**Crystals that contain tin: mean nearest-neighbour distance, density of states near the Fermi level and formation energy**

For 13 crystals that contain tin, we calculated the mean nearest-neighbour distance, density of states near the Fermi level and formation energy with PBE as implemented in GPAW.

```
crystal        structure  mean nearest-neighbour distance (Å)  DOS within 0.2 eV of the Fermi level (states/eV per atom)  formation energy (eV/atom)
Si2GeSnC2          I-4m2                                2.096                                                       0.15                       0.465
Si2SnPb5              Cm                                2.644                                                       0.24                       0.289
Ge2SnPb3            P3m1                                2.803                                                       0.20                       0.206
In2Cu3Sn2           C2/m                                2.743                                                       0.40                       0.117
FeSn              P6/mmm                                2.665                                                       0.80                      -0.007
CuSnAs2            I-42d                                2.460                                                       0.55                      -0.007
CuSn           NiAs type                                2.637                                                       0.33                      -0.030
Sc3Mn3Sn2          P-6m2                                2.930                                                       0.81                      -0.091
Zr4Hf3Sn            Pmm2                                3.130                                                       0.97                      -0.109
Mg2Sn       antifluorite                                2.945                                                       0.09                      -0.193
Ag3Pd3Sn2           Pmm2                                2.849                                                       0.40                      -0.236
Li4Cd2SnPb          R-3m                                2.903                                                       0.33                      -0.303
Na2MnSnTe4            Cm                                2.948                                                       0.44                      -0.442
```

The formation energy mostly decreases as the mean nearest-neighbour distance increases, so a larger mean nearest-neighbour distance usually means a lower formation energy. A departure from this pattern appears for Ge2SnPb3 and CuSn. The mean nearest-neighbour distance is larger for Ge2SnPb3 (2.803 Å) than for CuSn (2.637 Å), yet the formation energy is higher for Ge2SnPb3 (0.206 eV/atom) than for CuSn (-0.030 eV/atom). Another counterexample is Zr4Hf3Sn. Although its mean nearest-neighbour distance (3.130 Å) is larger than that of Li4Cd2SnPb (2.903 Å), its formation energy (-0.109 eV/atom) is higher than that of Li4Cd2SnPb (-0.303 eV/atom). The mean nearest-neighbour distance is largest for Zr4Hf3Sn and smallest for Si2GeSnC2.